**A look at elastic constant C44, minimum optical phonon frequency and bulk modulus in crystals of space group P3m1**

Calculations with PET-OMAD-S in UPET 0.3.1 give the elastic constant C44, minimum optical phonon frequency and bulk modulus of 9 crystals of space group P3m1, collected in the table below.

| crystal | C44 (GPa) | min. optical phonon at Γ (cm⁻¹) | bulk modulus (GPa) |
|---|---|---|---|
| HfMo2CN2 | 96 | 102.20 | 302.40 |
| HgPd5 | 36 | 20.30 | 173.25 |
| Ag9Pd5 | 37 | 18.31 | 135.29 |
| Si4Ge2SnC3 | 59 | 59.42 | 118.19 |
| Si5Ge4Sn3 | 26 | 25.62 | 63.37 |
| AlIn4BAs6 | 23 | 28.18 | 60.22 |
| MgZnCdSe3 | 14 | 37.29 | 52.08 |
| Ga3Bi2Sb | 17 | 24.33 | 42.67 |
| BaSrHgBi2 | 20 | 51.93 | 30.93 |

Where the elastic constant C44 is higher, the bulk modulus is mostly higher too. Si4Ge2SnC3 and HgPd5 go against this tendency. Si4Ge2SnC3 has the higher elastic constant C44 (59 GPa against 36 GPa), yet its bulk modulus is lower than that of HgPd5: 118.19 GPa compared with 173.25 GPa. Looking at bulk modulus alone, HfMo2CN2 leads with 302.40 GPa, and BaSrHgBi2 trails with 30.93 GPa.